The table below collects the minimum direct gaps for 12 crystals that contain selenium, computed with PBE+D3 in ABINIT 10.8.3. Before any of these calculations, the crystal structures had been relaxed with PBE+D3(BJ), which is another method. Keep in mind that the mean atomic mass is not an output of the calculations, because the formula fixes it.

```
crystal           mean atomic mass (u)  minimum direct gap (eV)
Al2TeSe (R3m)                    65.13                    1.238
GaInSeS (P-3m1)                  73.89                    0.639
GaSe (P6_3/mmc)                  74.35                    0.850
Ga4TeSe2S (P3m1)                 74.56                    0.381
SnSeS (P3m1)                     76.58                    1.166
Sn2Se3S (P3m1)                   84.40                    0.918
Ga2TeSe (R3m)                    86.50                    0.282
As2Te2Se (R-3m)                  96.80                    0.246
As2Te2Se (R3m)                   96.80                    0.157
InSe (R3m)                       96.90                    0.316
InSe (P-6m2)                     96.90                    0.310
In4TeSe2S (P3m1)                 97.11                    0.256
```

As a rough rule in this table, a larger minimum direct gap goes along with a lower mean atomic mass, with some exceptions. Not every pair fits. With 1.166 eV, SnSeS has a larger minimum direct gap than GaInSeS (0.639 eV), and still its mean atomic mass of 76.58 u is higher than that of GaInSeS, 73.89 u. Of all the crystals here, Al2TeSe gives the largest minimum direct gap, 1.238 eV, and As2Te2Se (R3m) the smallest minimum direct gap, 0.157 eV.

Whether all of these crystals can be made is not something these calculations show, and some are known only on paper.